The following table brings together 6 films with (001) faces, with mean nearest-neighbour distance and surface energy for each, as calculated with MACE-MPA-0 in the program MACE.

| crystal | crystal structure | film | mean nearest-neighbour distance (Å) | surface energy (J/m²) |
|---|---|---|---|---|
| CoB(001) | Pnma | 5.8 Å | 1.92 | 2.538 |
| Pt(001) | fcc | 3.9 Å | 2.74 | 1.909 |
| VO2(001) | P4_2/mnm | 4.3 Å | 1.83 | 1.394 |
| GaPt(001) | P2_13 | 7.5 Å | 2.56 | 0.901 |
| PdSi(001) | P2_13 | 9.7 Å | 2.48 | 0.739 |
| TiNbO4(001) | P2_1/c | 5.1 Å | 1.88 | 0.721 |

No consistent relation between the surface energy and the mean nearest-neighbour distance emerges from these values. VO2(001) has the smallest mean nearest-neighbour distance in the table (1.83 Å), and Pt(001) the largest (2.74 Å).